## Density and mean nearest-neighbour distance of crystals of space group Pm-3m that contain silicon

The density and mean nearest-neighbour distance shown below were computed for 10 crystals of space group Pm-3m that contain silicon using MACE-MPA-0 in MACE 0.3.16.

```
crystal    density (g/cm³)  mean nearest-neighbour distance (Å)
Ta4Si3C             11.471                                2.457
Mn12Si3Ge            7.603                                2.421
Co3RuSi8             5.170                                2.344
Co3NiSi8             4.882                                2.327
ScSi4Sn3             4.867                                2.798
CoNi3Si8             4.794                                2.327
Si3GeC4              4.633                                2.094
Si                   2.922                                2.518
Mg3SiO               2.516                                2.305
CaLi2Si              1.685                                2.731
```

The mean nearest-neighbour distance ranges from 2.094 Å for Si3GeC4 to 2.798 Å for ScSi4Sn3. The mean nearest-neighbour distance does not follow the density in any recognizable way across these crystals. A similar density does not guarantee a similar mean nearest-neighbour distance. For Co3NiSi8 and ScSi4Sn3, the densities are 4.882 g/cm³ and 4.867 g/cm³, while the mean nearest-neighbour distances are 2.327 Å and 2.798 Å.